I ran LDA calculations in CP2K 2026.2 for 13 sheets that contain antimony and collected their ionisation energy, layer spacing and band gap in the table below.

| crystal | form | ionisation energy (eV) | layer spacing (Å) | band gap (eV) |
|---|---|---|---|---|
| BiSbN2F2 | 2 layers | 6.9 | 5.734 | 1.64 |
| SbI3 | 3 layers | 6.2 | 6.669 | 1.95 |
| BiSbTeSe2 | 3 layers | 5.3 | 9.441 | 0.41 |
| Bi2Sb4Te3Se6 | 2 layers | 5.3 | 9.463 | 0.42 |
| Sb4Se3S3 | 2 layers | 5.2 | 5.717 | 0.81 |
| Bi5SbTe9 | 2 layers | 5.2 | 10.079 | 0.48 |
| Bi2Sb2Te5S | 2 layers | 5.1 | 9.951 | 0.40 |
| BiSbTe3 | 3 layers | 5.0 | 9.996 | 0.31 |
| PbSb2Te4 | 2 layers | 4.9 | 13.655 | 0.36 |
| Sn2BiSb3Te8 | 2 layers | 4.9 | 13.605 | 0.35 |
| Ge2Sb2Se5 | 2 layers | 4.9 | 15.663 | 0.16 |
| Sb2Te3 | 3 layers | 4.9 | 9.968 | 0.26 |
| SnSb2Te4 | 2 layers | 4.8 | 13.587 | 0.32 |

On the whole, the layer spacing is smaller where the ionisation energy is higher. I note Ge2Sb2Se5 against SnSb2Te4 as an exception: the ionisation energy is 4.9 eV vs. 4.8 eV, so the ionisation energy of Ge2Sb2Se5 is higher, while its layer spacing, 15.663 Å, is larger than the 13.587 Å I get for SnSb2Te4. SbI3 and Sb4Se3S3 also go against the trend: SbI3 has the higher ionisation energy (6.2 eV against 5.2 eV), yet its layer spacing is larger, 6.669 Å against 5.717 Å for Sb4Se3S3. The layer spacing ranges from 5.717 Å for Sb4Se3S3 to 15.663 Å for Ge2Sb2Se5.